Calculated band gap, electron affinity, ionisation energy and mean nearest-neighbour distance of single layers that contain oxygen

Below you will find 11 single layers that contain oxygen, each with its band gap, electron affinity, ionisation energy and mean nearest-neighbour distance. These numbers were calculated, not measured: the method is PBE, and the program is GPAW.

| crystal | band gap (eV) | electron affinity (eV) | ionisation energy (eV) | mean nearest-neighbour distance (Å) |
|---|---|---|---|---|
| WTeO | 0.593 | 3.3 | 3.88 | 2.25 |
| Pb4SO3 | 1.525 | 2.7 | 4.18 | 2.39 |
| Pb2SO | 1.292 | 2.9 | 4.19 | 2.62 |
| Sn2Pb2S3O | 1.761 | 2.5 | 4.31 | 2.44 |
| Sn2Pb2SO3 | 1.919 | 2.5 | 4.47 | 2.22 |
| BaBi2O4 | 2.971 | 1.9 | 4.84 | 2.17 |
| GeSn3O4 | 2.649 | 2.8 | 5.40 | 2.16 |
| V2Sn3O8 | 2.153 | 3.5 | 5.65 | 1.82 |
| WO2 | 1.376 | 5.0 | 6.35 | 2.05 |
| SnO2 | 2.683 | 5.6 | 8.33 | 2.11 |
| GeSnO4 | 2.798 | 5.6 | 8.40 | 1.98 |

The largest band gap belongs to BaBi2O4 (2.971 eV), and the smallest to WTeO (0.593 eV). There is a tendency here: a higher ionisation energy usually goes along with a larger band gap.

The trend is not followed by WO2 and Sn2Pb2SO3. The ionisation energy of WO2 is higher (6.35 eV, against 4.47 eV for Sn2Pb2SO3), while the band gap of WO2, at 1.376 eV, is smaller than the 1.919 eV of Sn2Pb2SO3. On average, the band gap is 2.327 eV for the 6 crystals that contain tin and 1.551 eV for the remaining ones.